Calculated maximum shift of a host atom and defect formation energy for carbon interstitials

The following 10 carbon interstitials were calculated with PBEsol. The program was Quantum ESPRESSO 7.5. The table shows their maximum shift of a host atom and defect formation energy.

```json
[
  {"crystal": "Zr", "crystal structure": "hcp", "defect": "C interstitial, cell of 37 atoms", "max. shift of a host atom (Å)": 0.029, "defect formation energy (eV)": -1.7},
  {"crystal": "MnNi3", "crystal structure": "Cu3Au type", "defect": "C interstitial, cell of 33 atoms", "max. shift of a host atom (Å)": 0.081, "defect formation energy (eV)": 0.3},
  {"crystal": "Ru", "crystal structure": "hcp", "defect": "C interstitial, cell of 37 atoms", "max. shift of a host atom (Å)": 0.100, "defect formation energy (eV)": 1.7},
  {"crystal": "Zn7Mo", "crystal structure": "Fm-3m", "defect": "C interstitial, cell of 33 atoms", "max. shift of a host atom (Å)": 0.192, "defect formation energy (eV)": 1.8},
  {"crystal": "Sn", "crystal structure": "I4/mmm", "defect": "C interstitial, cell of 33 atoms", "max. shift of a host atom (Å)": 0.262, "defect formation energy (eV)": 2.5},
  {"crystal": "ScAl2", "crystal structure": "cubic Laves", "defect": "C interstitial, cell of 25 atoms", "max. shift of a host atom (Å)": 0.307, "defect formation energy (eV)": 1.7},
  {"crystal": "MoB2", "crystal structure": "P6/mmm", "defect": "C interstitial, cell of 25 atoms", "max. shift of a host atom (Å)": 0.429, "defect formation energy (eV)": 4.9},
  {"crystal": "Nb3Ge", "crystal structure": "Pm-3n", "defect": "C interstitial, cell of 33 atoms", "max. shift of a host atom (Å)": 0.544, "defect formation energy (eV)": 1.2},
  {"crystal": "Ti2CS", "crystal structure": "P6_3/mmc", "defect": "C interstitial, cell of 33 atoms", "max. shift of a host atom (Å)": 0.638, "defect formation energy (eV)": 3.7},
  {"crystal": "RuO2", "crystal structure": "rutile", "defect": "C interstitial, cell of 25 atoms", "max. shift of a host atom (Å)": 1.276, "defect formation energy (eV)": 3.4}
]
```

On the whole, the maximum shift of a host atom is larger where the defect formation energy is higher. This is a tendency, not a law. The C interstitial in Zn7Mo is an exception. Its defect formation energy is higher than that of the C interstitial in Nb3Ge (1.8 eV against 1.2 eV). Yet its maximum shift of a host atom, 0.192 Å, is smaller than that of the C interstitial in Nb3Ge, 0.544 Å. The maximum shift of a host atom spans a range from 0.029 Å for the C interstitial in Zr to 1.276 Å for the C interstitial in RuO2. Each defect is neutral. Its energy is stated for atoms exchanged with the pure elements.